## The longitudinal speed of sound and density of crystals of space group P4/mmm

The table covers 8 crystals of space group P4/mmm. For each one it lists the longitudinal speed of sound and density, as calculated in VASP with PBE.

| crystal | longitudinal speed of sound (km/s) | density (g/cm³) |
|---|---|---|
| FeCoNi2 | 6.106 | 8.7 |
| RbMg2AgF6 | 5.199 | 4.4 |
| Li2MgHg | 3.170 | 5.2 |
| La2PN | 5.264 | 5.7 |
| TaRuC2 | 6.276 | 11.9 |
| TaNi2Ru | 5.544 | 12.5 |
| CuAgCl2 | 3.306 | 5.1 |
| Ba2ZrTaO6 | 6.213 | 7.3 |

You will see that density and longitudinal speed of sound tend to rise together: where the density is higher, the longitudinal speed of sound is mostly higher as well. Li2MgHg and RbMg2AgF6 run against this: Li2MgHg has the higher density (5.2 g/cm³ against 4.4 g/cm³), yet its longitudinal speed of sound is lower (3.170 km/s against 5.199 km/s). TaNi2Ru and Ba2ZrTaO6 form another exception. TaNi2Ru has the higher density (12.5 g/cm³ against 7.3 g/cm³), yet its longitudinal speed of sound is lower, with 5.544 km/s compared with 6.213 km/s for Ba2ZrTaO6. Among the crystals that contain tantalum, of which there are 3, the longitudinal speed of sound averages 6.011 km/s. The rest of the table averages 4.609 km/s. The highest longitudinal speed of sound in the table belongs to TaRuC2, at 6.276 km/s, and the lowest to Li2MgHg, at 3.170 km/s.